Calculated volume per atom and density are given here for 13 crystals of space group Pnma. The method is SevenNet-0, and the program is SevenNet 0.13.0. Mean atomic masses come from the chemical formula alone.

```
crystal	mean atomic mass (u)	volume per atom (Å³)	density (g/cm³)
FeHO2	22	8.9	4.149
LiMgPO4	18	10.4	2.882
BaZrS3	65	25.5	4.223
CoP	45	11.5	6.494
ZrSi	60	17.8	5.561
YTiO3	37	11.8	5.218
CsPbI3	144	49.4	4.842
TiSi	38	14.9	4.218
HfSi	103	17.2	9.968
YNi	74	20.2	6.056
PtSi	112	15.4	12.011
MoGe2	80	16.1	8.277
RhGe	88	15.4	9.435
```

Where the density is higher, the mean atomic mass is usually higher too. Compare CoP with CsPbI3. The density of CoP is higher: 6.494 g/cm³ against 4.842 g/cm³. The mean atomic mass of CoP is lower: 45 u against 144 u. Density is mean atomic mass over volume per atom. The atoms of CsPbI3 are heavier than those of CoP. They also take up more room, 49.4 Å³ against 11.5 Å³. The larger volume makes CsPbI3 the less dense of the two.